I calculated the density and volume per atom of 16 crystals of space group P-3m1 that contain carbon with PBE, using the unnamed plane-wave code, and collected the results in the table below. Note on the mean atomic mass: it is derived from the formula, not from the calculations.

| crystal | density (g/cm³) | volume per atom (Å³) | mean atomic mass (u) |
|---|---|---|---|
| C | 3.50 | 5.7 | 12 |
| Si2C3 | 2.40 | 12.8 | 18 |
| AlC | 2.66 | 12.2 | 19 |
| NbC7 | 3.11 | 11.8 | 22 |
| Ti2C5 | 3.86 | 9.6 | 22 |
| Cr2AlC | 5.28 | 11.3 | 36 |
| Co3C2 | 7.76 | 8.6 | 40 |
| HfC4 | 6.82 | 11.0 | 45 |
| Zr2SiC2 | 4.73 | 16.5 | 47 |
| Ru2C3 | 8.14 | 9.7 | 48 |
| ZrC | 6.57 | 13.1 | 52 |
| Sn2C3 | 6.33 | 14.3 | 55 |
| TiW2C3 | 12.07 | 10.3 | 75 |
| Ta2C3 | 12.94 | 10.2 | 80 |
| Pt2C3 | 13.01 | 10.9 | 85 |
| W5C | 17.61 | 14.6 | 155 |

I find the largest volume per atom for Zr2SiC2 (16.5 Å³) and the smallest volume per atom for C (5.7 Å³). Across this table, the volume per atom shows no clear dependence on the mean atomic mass.